## Aluminium-doped crystals that contain boron: change in volume per atom and gap between filled and empty levels

The table lists 7 aluminium-doped crystals that contain boron with their change in volume per atom and gap between filled and empty levels. All values were calculated with PBEsol in VASP.

| crystal | crystal structure | defect | change in volume (%) | gap between filled and empty levels (eV) |
|---|---|---|---|---|
| BN | zinc blende | Al-doped, cell of 54 atoms | 2.70 | 4.1 |
| Ga2B3N5 | Cm | Al-doped, cell of 30 atoms | -0.55 | 2.8 |
| BC2N | Pmm2 | Al-doped, cell of 32 atoms | 4.81 | 1.1 |
| GaBAs2 | R3m | Al-doped, cell of 28 atoms | 0.22 | 0.3 |
| ZnIr2B2 | I4/mmm | Al-doped, cell of 25 atoms | 0.30 | 0.0 |
| Ga3InB2P6 | P3m1 | Al-doped, cell of 36 atoms | 0.15 | 0.2 |
| GaB4P2N3 | R3m | Al-doped, cell of 40 atoms | -0.36 | 0.0 |

These crystals show no clear relation between change in volume per atom and gap between filled and empty levels. Take the averages. The 4 crystals that contain nitrogen come to 2.0 eV in gap between filled and empty levels, and the rest to 0.2 eV.